### Calculated bulk modulus and volume per atom for crystals of space group R-3m

VASP was used to calculate bulk modulus and volume per atom at the PBEsol level for 14 crystals of space group R-3m, and the table reports the values obtained.

```
crystal     bulk modulus (GPa)  volume per atom (Å³)
Ba2AsCl                  28.33                 35.09
SnSb3                    43.16                 29.02
LuTlSe2                  46.75                 26.83
Ge3SnTe4                 53.47                 27.01
InCu3O2                  58.13                 15.43
KCu3O2                   60.01                 16.29
HgPbO2                   61.06                 20.44
Ni3Pb2Se2                71.19                 18.22
LiAu3O2                  93.70                 15.82
Mg2Ga3InO8              164.45                 11.04
AlGaCu2O4               174.17                 10.43
ScTi2B6                 241.59                  8.83
NbV2B6                  296.77                  8.22
VMo2B6                  311.14                  8.35
```

The largest value of volume per atom is found for Ba2AsCl, the smallest for NbV2B6. The two values are 35.09 Å³ and 8.22 Å³. Volume per atom and bulk modulus tend to move in opposite directions in this table. The tendency does not hold for Ni3Pb2Se2 compared with InCu3O2. Although the volume per atom of Ni3Pb2Se2 is larger (18.22 Å³ against 15.43 Å³), its bulk modulus, 71.19 GPa, is higher than the 58.13 GPa of InCu3O2. Of the crystals in the table, 3 contain boron. Their mean volume per atom is 8.47 Å³, compared with 20.51 Å³ for the others.